# Computed band gap, volume per atom and density of crystals of space group Fd-3m

The band gap, volume per atom and density in the following table are calculated values. They were obtained with r2SCAN+D3(BJ) in the unnamed plane-wave code for 10 crystals of space group Fd-3m. Keep in mind that the mean atomic mass is given by the formula. It is not an output of the calculations.

| crystal | band gap (eV) | mean atomic mass (u) | volume per atom (Å³) | density (g/cm³) |
|---|---|---|---|---|
| SnS2 | 1.492 | 60.9 | 23.13 | 4.37 |
| VAgO3 | 0.922 | 41.4 | 11.87 | 5.79 |
| AgPO3 | 1.415 | 37.4 | 9.58 | 6.48 |
| TaAgO3 | 1.393 | 67.4 | 14.00 | 7.99 |
| Y2Zr2O7 | 3.386 | 42.9 | 13.02 | 5.47 |
| AgNbO3 | 1.324 | 49.8 | 13.99 | 5.91 |
| TiO2 | 3.805 | 26.6 | 24.13 | 1.83 |
| Sm2Hf2O7 | 1.121 | 70.0 | 13.35 | 8.70 |
| HfS2 | 0.871 | 80.9 | 22.63 | 5.94 |
| PdSe2 | 0.198 | 88.1 | 22.74 | 6.44 |

Crystals with a higher mean atomic mass tend to have a smaller band gap. SnS2 and VAgO3 go against this tendency. The mean atomic mass is 60.9 u for SnS2 and 41.4 u for VAgO3, so it is higher for SnS2, but the band gap of SnS2 is larger: 1.492 eV compared with 0.922 eV. Of all crystals in the table, TiO2 has the largest band gap (3.805 eV), and PdSe2 has the smallest band gap (0.198 eV). On average, the band gap is 1.909 eV for the 7 crystals that contain oxygen. For the remaining crystals it is 0.854 eV.